**Computed bulk modulus, transverse speed of sound and band gap for a set of crystals of space group Cmmm that contain silicon**

The table lists the bulk modulus, transverse speed of sound and band gap of 14 crystals of space group Cmmm that contain silicon, all calculated with PBEsol in Quantum ESPRESSO.

\begin{tabular}{lrrr}
\hline
crystal & bulk modulus (GPa) & transverse speed of sound (km/s) & band gap (eV) \\
\hline
Si3GeO8 & 277.4 & 6.25 & 3.87 \\
TiSiO4 & 256.7 & 5.96 & 1.08 \\
SiGe2PbO8 & 208.3 & 3.92 & 0.70 \\
SiGe2SnO8 & 229.0 & 4.65 & 1.78 \\
Si3SnO8 & 260.7 & 5.58 & 3.37 \\
SrLaCu4Si4 & 108.3 & 3.36 & 0.00 \\
HfSiGe2O8 & 235.7 & 4.42 & 2.31 \\
ScHfCo4Si4 & 191.1 & 3.86 & 0.00 \\
ZrHfNi4Si4 & 189.2 & 3.40 & 0.00 \\
LaYRu4Si4 & 151.0 & 3.32 & 0.00 \\
ZrSiO4 & 245.9 & 5.06 & 1.39 \\
ScZrCo4Si4 & 186.8 & 4.22 & 0.00 \\
Si2SnPbO8 & 223.6 & 3.96 & 0.96 \\
SrCaCu4Si4 & 100.2 & 3.50 & 0.00 \\
\hline
\end{tabular}

- Crystals with a larger band gap mostly have a higher bulk modulus as well.
- SiGe2SnO8 and TiSiO4 go against the tendency. With 1.78 eV against 1.08 eV, the band gap of SiGe2SnO8 is larger, while its bulk modulus, 229.0 GPa, is lower than that of TiSiO4, 256.7 GPa.
- A mean band gap of 1.93 eV holds for the 8 crystals that contain oxygen, against 0.00 eV for the rest.